MACE 0.3.16 calculations at the MACE-MPA-0 level gave the Young's modulus and elastic constant C12 of 11 crystals that contain indium shown in the table. Whether all of these crystals can actually be made is not shown by such calculations. Several exist only on paper.

| crystal | structure | Young's modulus (GPa) | C12 (GPa) |
|---|---|---|---|
| In4SbAsP2 | R3m | 54.55 | 39.21 |
| Mn6InGeC2 | P4/mmm | 194.28 | 79.21 |
| LiInS | P4/mmm | 24.97 | 18.83 |
| In4BiSbP2 | R3m | 38.30 | 35.07 |
| AlInCO | P6_3mc | 174.57 | 116.14 |
| In6AsP2N3 | P3m1 | 72.17 | 55.35 |
| InSb2BrO4 | P4/mmm | 89.70 | 110.92 |
| YIn2N3 | P-3m1 | 202.12 | 98.46 |
| In2Ni3Au | P-6m2 | 108.41 | 81.55 |
| Al3Ga4InAs8 | R3m | 77.17 | 47.42 |
| LaSc2InO6 | R3 | 149.15 | 115.13 |

With 116.14 GPa, AlInCO has the highest elastic constant C12 in the table, while LiInS has the lowest, 18.83 GPa. Crystals with a higher Young's modulus mostly also have a higher elastic constant C12. Mn6InGeC2 has a higher Young's modulus than InSb2BrO4 (194.28 GPa against 89.70 GPa), but its elastic constant C12 is lower (79.21 GPa against 110.92 GPa). The mean elastic constant C12 is 114.06 GPa for the 3 crystals that contain oxygen and 56.89 GPa for all other crystals in the table.